**Crystals of space group P3m1, calculated density, Debye temperature, shear modulus and formation energy**

We ran SevenNet-0 calculations in SevenNet 0.13.0 for 6 crystals of space group P3m1 and report their density, Debye temperature, shear modulus and formation energy in the following table. These results say nothing about whether every crystal listed can actually be made. Some of them exist only on paper.

| crystal | density (g/cm³) | elastic Debye temperature (K) | shear modulus (GPa) | formation energy (eV/atom) |
|---|---|---|---|---|
| Hf2AlCu | 10.047 | 145.06 | 12.94 | -0.11 |
| AlGaInAs3 | 4.722 | 244.43 | 22.05 | -0.34 |
| BaSrPbF6 | 5.455 | 276.70 | 26.29 | -3.38 |
| TiNb2Co8W | 9.864 | 325.52 | 49.60 | -0.20 |
| MnFe2Pt | 11.685 | 299.66 | 51.46 | 0.11 |
| YScInN3 | 6.169 | 474.67 | 69.63 | -1.12 |

As a rule, the shear modulus tends to be higher where the Debye temperature is higher. Against the tendency, the shear modulus of TiNb2Co8W is lower than that of MnFe2Pt (49.60 GPa against 51.46 GPa), even though TiNb2Co8W has the higher Debye temperature (325.52 K against 299.66 K). At the top of the range in shear modulus sits YScInN3 with 69.63 GPa, and at the bottom Hf2AlCu with 12.94 GPa.